The table lists the density and density of states near the Fermi level of 11 crystals of space group P-6m2, calculated with PBE in GPAW. With PBE, volumes come out slightly large and densities slightly low compared with measurement.

```
crystal	density (g/cm³)	DOS within 0.2 eV of the Fermi level (states/eV per atom)
TiNbCu2	7.389	1.07
Ti6GaSb	5.803	1.03
Ti4AlInN2	5.397	0.50
Cr2CN	6.578	0.49
BaLaZn2Ge2	5.946	0.44
TaWN2	15.364	0.42
Ta3GeS4O	7.226	0.37
Al2NiAgSn2	6.356	0.37
Be3AlBi2P	5.930	0.24
AlMoC2	5.253	0.24
Ge3Pb	6.221	0.17
```

TaWN2 has the highest density, 15.364 g/cm³, while AlMoC2 has the lowest, 5.253 g/cm³. Across the table, the density of states near the Fermi level says little about the density. Averaged over the 3 crystals that contain nitrogen, the density is 9.113 g/cm³, against 6.266 g/cm³ for the rest.